The table lists the band gap, ionisation energy and electron affinity of 12 films that contain indium. All values were calculated with r2SCAN in VASP. All structures had already been relaxed with PBE. This is a different method from the one used for the values.

\begin{tabular}{lrrrrr}
\hline
crystal & crystal structure & film & band gap (eV) & ionisation energy (eV) & electron affinity (eV) \\
\hline
Y3Sc2InN6(010) & – & 7 Å, Y at the surface & 1.18 & 3.447 & 2.262 \\
YIn2N3(010) & Immm & 9.7 Å & 0.68 & 4.152 & 3.468 \\
In5As3P2(11-20) & R3m & 4.3 Å & 1.96 & 5.457 & 3.498 \\
AlGa2In2P5(11-20) & R3m & 4.0 Å & 2.24 & 5.875 & 3.635 \\
GaIn2SbP2(11-20) & P3m1 & 4.3 Å & 1.83 & 5.473 & 3.639 \\
Al4InSb5(11-20) & R3m & 4.5 Å & 1.63 & 5.300 & 3.669 \\
GaInAsN(11-20) & P3m1 & 3.7 Å & 1.63 & 5.386 & 3.760 \\
ScInN2(11-20) & R-3m & 9.9 Å & 0.64 & 4.397 & 3.762 \\
Al2Ga2InAs5(010) & Cm & 8.2 Å & 1.45 & 5.392 & 3.939 \\
GaInSb2(11-20) & R3m & 9.1 Å & 0.84 & 4.797 & 3.960 \\
InAs(110) & zinc blende & 6.6 Å & 0.78 & 5.144 & 4.363 \\
In5As4P(100) & I-4m2 & 6.5 Å & 0.78 & 5.172 & 4.394 \\
\hline
\end{tabular}

Among these crystals, the band gap is largest for AlGa2In2P5(11-20) (2.24 eV). It is smallest for ScInN2(11-20) (0.64 eV). As a rule, a higher ionisation energy goes with a larger band gap in this table. Compare InAs(110) with Y3Sc2InN6(010). The ionisation energy is higher for InAs(110) (5.144 eV against 3.447 eV). The band gap is smaller for InAs(110) (0.78 eV against 1.18 eV). This runs against the tendency. The 3 crystals that contain aluminium have a mean band gap of 1.77 eV. The remaining crystals have a mean of 1.15 eV.